## Minimum direct gaps of crystals that contain zinc

Using HSE06@PBE in GPAW, we calculated the minimum direct gaps of 13 crystals that contain zinc, and the results are listed below. Before these calculations, the crystal structures were relaxed with PBEsol. The column for mean atomic mass is taken from the formula of each crystal, not from the calculations.

```
crystal     structure  minimum direct gap (eV)  mean atomic mass (u)
ZnBeHgTe3        P3m1                    1.395                109.63
Cs2ZnCdO3          Pc                    2.603                 70.23
Zn4TeSeS2        Pmm2                    2.131                 66.53
Zn2BeCd3S6       P3m1                    2.483                 55.78
MgZn5S6          Pmm2                    3.514                 45.30
Zn2SnO4         I-42d                    2.613                 44.78
ZnP2         P4_32_12                    2.291                 42.44
Zn3BeS4          P3m1                    3.914                 41.67
MgZn4CdO6        P3m1                    1.799                 41.19
CaZn2O3          P3m1                    2.977                 36.47
Na3LiZn2S4       Imm2                    2.661                 33.49
MgZnAs2O7          C2                    4.685                 31.96
MgZnO2           Pmmn                    4.772                 30.42
```

On the whole, mean atomic mass and minimum direct gap pull in opposite directions here: where the mean atomic mass is higher, the minimum direct gap is usually smaller. Exceptions exist. For Cs2ZnCdO3, the mean atomic mass is 70.23 u and the minimum direct gap 2.603 eV, for MgZn4CdO6 they are 41.19 u and 1.799 eV, so the mean atomic mass of Cs2ZnCdO3 is higher while its minimum direct gap is larger. Another pair that does not follow the trend is Zn3BeS4 and Na3LiZn2S4. The higher mean atomic mass belongs to Zn3BeS4, 41.67 u against 33.49 u, but Zn3BeS4 has the larger minimum direct gap, 3.914 eV against 2.661 eV. Of all entries, MgZnO2 has the largest minimum direct gap at 4.772 eV, and ZnBeHgTe3 has the smallest minimum direct gap at 1.395 eV.